## Fermi velocity, formation energy and mean nearest-neighbour distance of crystals of three elements

I ran r2SCAN+SOC calculations in the unnamed code on 7 crystals of three elements to get their Fermi velocity, formation energy and mean nearest-neighbour distance. The table gives the results. Mean atomic masses follow from the formulas and are given here only for comparison.

| crystal | structure | mean atomic mass (u) | mean Fermi velocity (×10⁵ m/s) | formation energy (eV/atom) | mean nearest-neighbour distance (Å) |
|---|---|---|---|---|---|
| VSiC2 | R3m | 25.76 | 2.7 | −0.04 | 1.9050 |
| ScPd2Sn | Heusler | 94.13 | 5.2 | −0.90 | 2.8311 |
| NbSiC2 | R3m | 36.25 | 3.4 | 0.02 | 1.9600 |
| MoSiC2 | R3m | 37.01 | 3.2 | 0.22 | 1.9286 |
| LuPd2Sn | Heusler | 126.63 | 6.0 | −0.90 | 2.8845 |
| Al2SbAs | P4/mmm | 62.66 | 6.1 | −0.04 | 2.7445 |
| TiPd2Sn | Heusler | 94.85 | 3.7 | −0.61 | 2.7787 |

Averaged over the 3 crystals that contain palladium, the formation energy is −0.80 eV/atom. For the rest it is 0.04 eV/atom. On the whole, the mean nearest-neighbour distance is smaller where the formation energy is higher. Compare NbSiC2 with VSiC2: the first has the higher formation energy (0.02 eV/atom against −0.04 eV/atom) and still the larger mean nearest-neighbour distance (1.9600 Å against 1.9050 Å).